For 7 crystals of space group R3 that contain nitrogen, I calculated refractive index and mean nearest-neighbour distance with PBEsol in the unnamed plane-wave code, and the table collects them. Mean atomic masses are taken from the formulas rather than calculated.

| crystal | long-wavelength refractive index | mean atomic mass (u) | mean nearest-neighbour distance (Å) |
|---|---|---|---|
| Hf3Si3N8 | 2.591 | 52 | 1.80 |
| ScGa5N6 | 2.477 | 40 | 1.96 |
| AlGa5N6 | 2.373 | 38 | 1.92 |
| Zr3Si3N8 | 2.683 | 34 | 1.81 |
| GaIn3C6N12 | 2.070 | 30 | 1.40 |
| Ga3InC6N12 | 2.122 | 26 | 1.38 |
| SiBPN4 | 1.950 | 18 | 1.50 |

Crystals with a higher refractive index mostly have a higher mean atomic mass as well, though not in every case. Against the tendency, Zr3Si3N8 and ScGa5N6 stand the other way round in mean atomic mass: Zr3Si3N8 has the higher refractive index (2.683 vs. 2.477), but a mean atomic mass of 34 u, which is lower than 40 u. The highest refractive index in the table belongs to Zr3Si3N8 at 2.683, and the lowest to SiBPN4 at 1.950.